The table below collects the maximum zone-centre phonon frequency without LO shift, mean nearest-neighbour distance, minimum optical phonon frequency and density for 16 crystals that contain selenium. Every value comes from a PET-OMAD-S calculation carried out in UPET.

```
crystal       structure  max. phonon at Γ, no LO shift (cm⁻¹)  mean nearest-neighbour distance (Å)  min. optical phonon at Γ (cm⁻¹)  density (g/cm³)
SiSe2                Cc                                456.14                                 2.29                               35              3.8
MgCd2Se2S          Imm2                                329.50                                 2.52                               41              4.6
Ga4Te2SeS            Cm                                322.10                                 2.59                              -46              5.6
CdCu3Se2S2         P3m1                                312.60                                 2.29                               30              5.5
Cd2HgSe2S          Imm2                                252.16                                 2.59                               27              6.3
Ge4SeS3            R-3m                                249.16                                 2.69                              -88              4.9
Na3SbSe4          I-43m                                244.19                                 2.71                               61              4.1
ZnSe             P6_222                                236.07                                 2.48                               46              5.9
CdPb2SeS2          P3m1                                227.08                                 2.85                               47              7.6
Zn2CdSe3          I-4m2                                214.67                                 2.48                               48              5.5
Zn2Cd4Te3Se3       P3m1                                213.97                                 2.61                               20              5.7
LaGaSe3            Imma                                213.12                                 2.65                              -54              6.0
CdHgTeSe           Pmm2                                169.36                                 2.70                               20              6.9
Bi3SbTe3Se3          Cm                                166.87                                 2.93                               33              7.5
Cd6Te5Se           P2/m                                140.65                                 2.92                               24              7.3
Sn3Te2Se         I4/mmm                                106.50                                 3.03                              -53              6.5
```

As a rule, though not without exceptions, the crystals whose mean nearest-neighbour distance is larger are those whose maximum zone-centre phonon frequency without LO shift is lower. One departure from this trend is Ge4SeS3: its mean nearest-neighbour distance of 2.69 Å is larger than that of Zn2CdSe3 (2.48 Å), yet its maximum zone-centre phonon frequency without LO shift, 249.16 cm⁻¹, is higher than the 214.67 cm⁻¹ of Zn2CdSe3. The same kind of departure appears when Na3SbSe4 is compared with Zn2Cd4Te3Se3. The mean nearest-neighbour distance of Na3SbSe4 is larger, at 2.71 Å versus 2.61 Å, while its maximum zone-centre phonon frequency without LO shift is higher, at 244.19 cm⁻¹ versus 213.97 cm⁻¹. The phonon frequencies are tabulated with imaginary values written as negative numbers, and a structure with such a value is not stable in this form. These results do not establish that all of the crystals can be made. Some of them exist only on paper.